# Table of maximum gap near the Fermi level, distance to the site's neighbours and change in volume per atom for point defects in crystals that contain oxygen

The table below lists maximum gap near the Fermi level, distance to the site's neighbours and change in volume per atom for 7 point defects in crystals that contain oxygen. These are calculated values, obtained with revPBE using SIESTA.

```
crystal    crystal structure                                                              defect  max. gap near the Fermi level (eV)  mean distance to neighbours (Å)  change in volume (%)
TaNbO5                    Pm                                          Mo-doped, cell of 28 atoms                               1.386                            1.971                −0.640
ScSbO4                   I-4                                                             6.25% F                               1.726                            2.243                −0.129
TiO2                P4_2/mnm  N-doped, −1.2% biaxial strain in the (001) plane, cell of 24 atoms                               1.128                            1.992                 0.530
BaZr2PbO6               Pmm2                                                             8.33% F                               2.497                            2.256                 0.645
MgZn4O5                  R3m                                                            8.33% Ga                               0.831                            1.942                 0.797
Mn3O4               I4_1/amd                                          Cd-doped, cell of 28 atoms                               0.319                            2.191                 1.820
ZrTiPb2O6               P4mm                                                            16.7% Cl                               1.751                            2.501                43.517
```

Of all the entries, BaZr2PbO6 with 8.33% F comes out with the largest maximum gap near the Fermi level (2.497 eV) and Cd-doped Mn3O4 with the smallest (0.319 eV). In most cases, a crystal whose maximum gap near the Fermi level is larger also has a distance to the site's neighbours that is larger. Mo-doped TaNbO5 goes against this. Its maximum gap near the Fermi level is larger than that of Cd-doped Mn3O4 (1.386 eV against 0.319 eV), yet its distance to the site's neighbours is smaller (1.971 Å against 2.191 Å).